We ran PBEsol calculations in VASP on 18 crystals of three elements, and what you see in the table are the resulting mean nearest-neighbour distance and minimum optical phonon frequency.

```
crystal             mean nearest-neighbour distance (Å)  min. optical phonon at Γ (cm⁻¹)
TiTaW2 (F-43m)                                    2.753                            146.7
HfTi2N3 (C2/c)                                    2.130                            121.4
Ti3AlN (Pm-3m)                                    2.213                            120.4
Ti6ZnSn (P-6m2)                                   2.850                            111.5
TaIr2Mo (P4/mmm)                                  2.743                            100.4
ScNi2Ge2 (I4/mmm)                                 2.440                             99.9
Mg2ZnPd (P4/mmm)                                  2.744                             98.4
RbNbSe3 (Amm2)                                    2.627                             55.3
Al4Sb3P (P-4m2)                                   2.573                             54.4
Rb2Pt3S4 (Fmmm)                                   2.603                             49.4
CaAlGe (P-6m2)                                    2.712                             40.4
Ga5SbAs4 (R3m)                                    2.466                             36.9
Cd3TeSe2 (Cmc2_1)                                 2.668                             30.2
MgHgBi (P4/nmm)                                   3.005                             29.0
B2SbN (R3m)                                       1.775                            −51.5
TlPI4 (Cmmm)                                      2.853                            −96.5
GaInTe3 (P6_3/mmc)                                2.805                            −99.0
NbBiO4 (P-4m2)                                    2.123                           −199.9
```

Among these crystals, TiTaW2 has the highest minimum optical phonon frequency, 146.7 cm⁻¹, while NbBiO4 has the lowest, −199.9 cm⁻¹. Knowing the mean nearest-neighbour distance of a crystal in this table doesn't really tell you much about its minimum optical phonon frequency. Averaged over the 4 crystals that contain titanium, the minimum optical phonon frequency is 125.0 cm⁻¹, while the others come to 10.5 cm⁻¹. Compare Ti6ZnSn and GaInTe3. Their mean nearest-neighbour distance is nearly the same, 2.850 Å and 2.805 Å, but their minimum optical phonon frequency differs clearly, 111.5 cm⁻¹ against −99.0 cm⁻¹.

A quick word on the signs in this table. Negative phonon frequencies here represent imaginary frequencies, which tell us that the structure is not stable in the form we gave it.